Calculated elastic constant C11, elastic constant C33 and mean nearest-neighbour distance, crystals that contain aluminium

The table lists the elastic constant C11, elastic constant C33 and mean nearest-neighbour distance of 12 crystals that contain aluminium. All values were calculated with PET-MAD-S 1.6 in UPET 0.3.1.

| crystal | structure | C11 (GPa) | C33 (GPa) | mean nearest-neighbour distance (Å) |
|---|---|---|---|---|
| TiAl2Ag | P4/mmm | 172 | 94 | 2.814 |
| ScAl5N6 | P3m1 | 340 | 326 | 1.907 |
| Al5InP2N4 | P3m1 | 201 | 134 | 1.994 |
| Al5Cu | I4/mcm | 147 | 169 | 2.563 |
| AlGaSeO6 | P-42_1m | 312 | 500 | 1.827 |
| Al7CCl12 | R-3 | 49 | 75 | 2.313 |
| AlSbP2 | R3m | 103 | 41 | 2.425 |
| TiAlWC | R3m | 273 | 293 | 2.269 |
| Al2GaP3 | I-4m2 | 153 | 123 | 2.367 |
| Al6SbN5 | P3m1 | 281 | 175 | 1.960 |
| Ta2Al5Cu | P4/mmm | 267 | 253 | 2.696 |
| Al2In4Sb5P | P3m1 | 80 | 98 | 2.674 |

In most pairs of crystals, the one with the higher elastic constant C11 also had the higher elastic constant C33. An example that did not follow was TiAl2Ag against Al5Cu. The elastic constant C11 was 172 GPa for TiAl2Ag and 147 GPa for Al5Cu, yet the elastic constant C33 of TiAl2Ag (94 GPa) was lower than that of Al5Cu (169 GPa). The mean elastic constant C33 was 99 GPa for the 4 crystals that contain phosphorus and 236 GPa for the rest. AlGaSeO6 came out with the highest elastic constant C33 (500 GPa), while AlSbP2 had the lowest (41 GPa). Calculations of this kind do not show whether a crystal can be made, and some of the crystals here exist only on paper.